Calculated Young's modulus, mean nearest-neighbour distance and minimum optical phonon frequency for crystals that contain cadmium

Calculations with PBEsol in VASP gave Young's modulus, mean nearest-neighbour distance and minimum optical phonon frequency for 16 crystals that contain cadmium, as tabulated below.

| crystal | Young's modulus (GPa) | mean nearest-neighbour distance (Å) | min. optical phonon at Γ (cm⁻¹) |
|---|---|---|---|
| ZrCdAu6Se6 (R3) | 21.5 | 2.52 | 17 |
| BeCd5Te4Se2 (P3m1) | 41.8 | 2.64 | 19 |
| Mg2Cd2TeS3 (R3m) | 43.9 | 2.51 | 23 |
| Zn2Cd2TeS3 (R3m) | 50.2 | 2.43 | 24 |
| Mg3Zn2CdS6 (P3m1) | 56.6 | 2.39 | 29 |
| MgCd3Te4 (P-4m2) | 36.3 | 2.80 | 34 |
| Mg2Zn2CdTe5 (I-4m2) | 42.1 | 2.70 | 36 |
| Na2CdSnSe3S (Cm) | 13.5 | 2.56 | 39 |
| NaInCd2Se4 (I-42m) | 29.8 | 2.63 | 42 |
| CdPb2SeS2 (P-3m1) | 66.5 | 2.86 | 51 |
| Mg2Zn3CdO6 (Cm) | 98.6 | 1.98 | 60 |
| Zn3CdSeS3 (R3m) | 71.7 | 2.37 | 61 |
| AlCdPS (R3m) | 80.8 | 2.36 | 67 |
| MgCdSe2 (R-3m) | 92.8 | 2.76 | 69 |
| MgCdSi2P4 (I-4) | 94.6 | 2.32 | 83 |
| Mg2ZnCdO4 (P4mm) | 182.2 | 2.09 | 92 |

- Mg2ZnCdO4 has the highest Young's modulus, 182.2 GPa, and Na2CdSnSe3S the lowest, 13.5 GPa.
- Crystals with a higher Young's modulus mostly have a higher minimum optical phonon frequency as well.
- Mg2Cd2TeS3 and Na2CdSnSe3S run against this tendency. Mg2Cd2TeS3 has the higher Young's modulus, 43.9 GPa against 13.5 GPa, yet its minimum optical phonon frequency is lower: 23 cm⁻¹ against 39 cm⁻¹.
- Another exception: Zn2Cd2TeS3 has a higher Young's modulus than NaInCd2Se4 (50.2 GPa versus 29.8 GPa), while its minimum optical phonon frequency is lower (24 cm⁻¹ versus 42 cm⁻¹).

Calculations like these say nothing about whether every crystal here can be made, and some are known only on paper.